We calculate the mean nearest-neighbour distance and density of 18 crystals of space group P-6m2 with PBE in Quantum ESPRESSO, and the following table reports the results. The column of mean atomic masses follows from the formulas and owes nothing to the calculations.

\begin{tabular}{lrrr}
\hline
crystal & mean atomic mass (u) & mean nearest-neighbour distance (Å) & density (g/cm³) \\
\hline
PdIr & 149 & 2.732 & 16.6 \\
CuRu3 & 92 & 2.630 & 11.3 \\
In3Pd8Bi & 117 & 2.721 & 11.0 \\
W2Mo5N7 & 68 & 2.177 & 11.0 \\
TaV2N3 & 54 & 2.111 & 9.5 \\
NbNi6Mo & 68 & 2.529 & 9.3 \\
Co4GeP & 57 & 2.315 & 8.6 \\
ZnCu3 & 64 & 2.571 & 8.6 \\
VMoN2 & 44 & 2.107 & 7.7 \\
HfAlN2F & 50 & 1.945 & 7.1 \\
Sr2Ag2BiAs & 112 & 2.981 & 6.6 \\
CuBC & 29 & 1.895 & 5.6 \\
V6AlSiC4 & 34 & 2.128 & 5.3 \\
LaYSc2O6 & 41 & 2.127 & 4.7 \\
Be2GaN2Cl & 25 & 1.915 & 4.1 \\
SiGe & 50 & 2.410 & 3.8 \\
Na2LiSbO4 & 30 & 2.091 & 3.6 \\
MgSc2C2 & 28 & 2.199 & 2.9 \\
\hline
\end{tabular}

Sr2Ag2BiAs shows the largest mean nearest-neighbour distance in the table (2.981 Å), while CuBC shows the smallest (1.895 Å). The table shows a general tendency for the mean nearest-neighbour distance to rise as the mean atomic mass rises. Compare HfAlN2F with MgSc2C2. The mean atomic mass of HfAlN2F is higher (50 u against 28 u), while its mean nearest-neighbour distance is smaller (1.945 Å against 2.199 Å).

With PBE, calculated volumes tend to come out slightly too large, and the densities correspondingly slightly too low.